Point defects in crystals that contain selenium: maximum gap near the Fermi level and maximum atomic spin moment

For this exercise I calculated the maximum gap near the Fermi level and maximum atomic spin moment of 7 point defects in crystals that contain selenium with r2SCAN+rVV10, running VASP, and collected the results in the table below. I took crystal structures that had already been relaxed with r2SCAN+D3(BJ).

| crystal | crystal structure | defect | max. gap near the Fermi level (eV) | max. spin moment of an atom (μB) |
|---|---|---|---|---|
| SbSeI | Pnma | 8.33% Te | 1.049 | 0.39 |
| AlSe | P-6m2 | P-doped, cell of 32 atoms | 1.000 | 0.18 |
| BiSeI | Pnma | Te-doped, cell of 24 atoms | 0.903 | 0.43 |
| WMoSe4 | Pmmn | 6.25% Bi | 0.727 | 0.18 |
| SnSeS | P2_1/m | P-doped, cell of 24 atoms | 0.477 | 0.28 |
| Sn4SeS7 | P3m1 | As-doped, cell of 36 atoms | 0.355 | 0.29 |
| W2Se3S | P3m1 | Bi-doped, cell of 24 atoms | 0.273 | 0.22 |

In this table, maximum atomic spin moment and maximum gap near the Fermi level are not related in any clear way.